Mean nearest-neighbour distance, density and formation energy for a set of crystals that contain bismuth

Here are the mean nearest-neighbour distance, density and formation energy I calculated for 14 crystals that contain bismuth, using LDA as implemented in VASP 6.6.1. The mean atomic mass is listed only for reference, since it follows from the formula rather than from the calculations.

| crystal | structure | mean nearest-neighbour distance (Å) | density (g/cm³) | formation energy (eV/atom) | mean atomic mass (u) |
|---|---|---|---|---|---|
| LiHfTiBiO6 | R3 | 1.9939 | 7.602 | −2.927 | 54 |
| InBiO4 | Cmcm | 2.0218 | 7.292 | −1.239 | 65 |
| MnAlBi2O6 | P4/mmm | 2.0279 | 9.357 | −2.023 | 60 |
| AgBiO2 | R-3m | 2.0962 | 8.202 | −0.938 | 87 |
| TaPb2BiO6 | R-3 | 2.1256 | 10.307 | −2.095 | 90 |
| TaPb2BiO6 | I4/m | 2.1319 | 10.324 | −2.019 | 90 |
| YBiCl2O2 | P4mm | 2.4858 | 6.648 | −2.525 | 67 |
| AlGa4Bi3P2 | R3m | 2.4915 | 6.317 | −0.015 | 99 |
| CoBi | NiAs type | 2.6184 | 12.599 | 0.123 | 134 |
| Ag2Bi2Se3S | Imm2 | 2.7439 | 8.247 | −0.207 | 113 |
| Bi4Se3S3 | P2/m | 2.7953 | 7.448 | −0.402 | 117 |
| Bi2Sb2Te2Se3S | R3m | 2.8392 | 7.125 | −0.238 | 119 |
| ScBiTe2Se | R3m | 2.8662 | 6.973 | −0.807 | 118 |
| InBi | R-3m | 3.3735 | 9.700 | 0.067 | 162 |

The mean nearest-neighbour distance ranges from 1.9939 Å for LiHfTiBiO6 up to 3.3735 Å for InBi. The mean atomic mass follows the mean nearest-neighbour distance fairly well, in the sense that crystals whose mean nearest-neighbour distance is larger mostly have a higher mean atomic mass too. YBiCl2O2 and TaPb2BiO6 (R-3) go against the trend. With a mean nearest-neighbour distance of 2.4858 Å, YBiCl2O2 lies above TaPb2BiO6 (R-3) at 2.1256 Å, while its mean atomic mass is lower, at 67 u against 90 u. LDA usually gives volumes slightly smaller than measured, and so densities that are slightly too high.